For this table we took 6 crystals that contain cadmium and ran vdW-DF calculations in SIESTA 5.4.2 to get their formation energy, minimum direct gap and mean nearest-neighbour distance. The mean atomic mass was simply worked out from each formula and was not part of the calculated results.

| crystal | structure | formation energy (eV/atom) | mean atomic mass (u) | minimum direct gap (eV) | mean nearest-neighbour distance (Å) |
|---|---|---|---|---|---|
| ZnCdSeS | P3m1 | -0.8192 | 72 | 0.8 | 2.497 |
| ZrCdSeC | P3m1 | -0.1002 | 74 | 1.1 | 2.262 |
| MgCdSeS | P3m1 | -1.1620 | 62 | 1.2 | 2.572 |
| Mg2ZnCdO4 | R3m | -2.1622 | 36 | 1.5 | 2.203 |
| CdGe2Br6 | P-3m1 | -1.1401 | 82 | 2.5 | 2.889 |
| Mg6ZnCdO8 | C2/m | -2.5539 | 28 | 2.6 | 2.162 |

As a tendency rather than a strict rule, the crystals with the larger minimum direct gaps had the lower formation energies. An exception we marked was ZrCdSeC. Its minimum direct gap of 1.1 eV was larger than the 0.8 eV of ZnCdSeS, but its formation energy of -0.1002 eV/atom came out higher than the -0.8192 eV/atom of ZnCdSeS. For minimum direct gap, the range ran from 0.8 eV for ZnCdSeS up to 2.6 eV for Mg6ZnCdO8. The calculations said nothing about whether all of these crystals can be made. A few of them exist only on paper.